## Crystals with the Heusler structure: computed Fermi velocity, lattice parameter a and density of states near the Fermi level

For 14 crystals with the Heusler structure we compute the Fermi velocity, lattice parameter a and density of states near the Fermi level with PBE in GPAW 26.7.0. The table gives the values.

```
crystal  mean Fermi velocity (×10⁵ m/s)  a (Å)  DOS within 0.2 eV of the Fermi level (states/eV per atom)
Al2AgPd                           12.42   6.27                                                      0.211
LiInAg2                           12.26   6.63                                                      0.285
LiAlAg2                           12.02   6.35                                                      0.279
Li2AlIn                           11.38   6.55                                                      0.303
Mg2ZnPd                           11.10   6.46                                                      0.307
Cu2AuSn                           10.62   6.40                                                      0.274
Al2NiCu                           10.04   5.88                                                      0.235
Al2RhRu                            7.66   6.01                                                      0.300
BePt2Si                            7.28   5.94                                                      0.447
Cd2AgRh                            7.02   6.58                                                      0.474
Ti2RuRe                            4.51   6.20                                                      0.747
TiAgRu2                            3.10   6.23                                                      1.031
MgSc2Tl                            2.03   7.14                                                      1.017
Ni2RuSn                            1.54   6.05                                                      1.306
```

- The lattice parameter a spans from 5.88 Å for Al2NiCu to 7.14 Å for MgSc2Tl.
- In this table the lattice parameter a and the Fermi velocity show no clear relation.
- Grouping the 4 crystals that contain ruthenium gives a mean lattice parameter a of 6.12 Å. Outside this group the mean is 6.42 Å.
- Al2RhRu and Ni2RuSn have nearly the same lattice parameter a (6.01 Å and 6.05 Å), but clearly different values of the Fermi velocity (7.66 ×10⁵ m/s and 1.54 ×10⁵ m/s).